# Band gap and lattice parameter a for a set of crystals of space group R-3

Here we look at 9 crystals of space group R-3. Their band gap and lattice parameter a were calculated in the unnamed code with rVV10, and the table below shows the results. The mean atomic mass is included for comparison. It follows from the formula rather than from any calculation.

| crystal | band gap (eV) | mean atomic mass (u) | a (Å) |
|---|---|---|---|
| TiGeO3 | 1.4 | 33.70 | 5.064 |
| Li2ReCl6 | 0.9 | 45.87 | 6.242 |
| ScCl3 | 3.5 | 37.83 | 6.383 |
| Cu2SnCl6 | 0.2 | 50.94 | 6.396 |
| Ni2PtSe6 | 0.0 | 87.37 | 6.405 |
| FeBr3 | 0.4 | 73.89 | 6.480 |
| ZnGeSe3 | 0.0 | 74.98 | 6.586 |
| CrI3 | 1.1 | 108.17 | 6.938 |
| GeSbTe3 | 0.0 | 115.44 | 7.436 |

Averaged over the 3 crystals that contain chlorine, the band gap comes to 1.5 eV, compared with 0.5 eV for the rest of the table. If you plot the mean atomic mass against the band gap, most points follow a falling trend, so a larger band gap usually means a lower mean atomic mass. Contrary to this tendency, CrI3 has a larger band gap than Cu2SnCl6 (1.1 eV against 0.2 eV), while its mean atomic mass is higher (108.17 u against 50.94 u).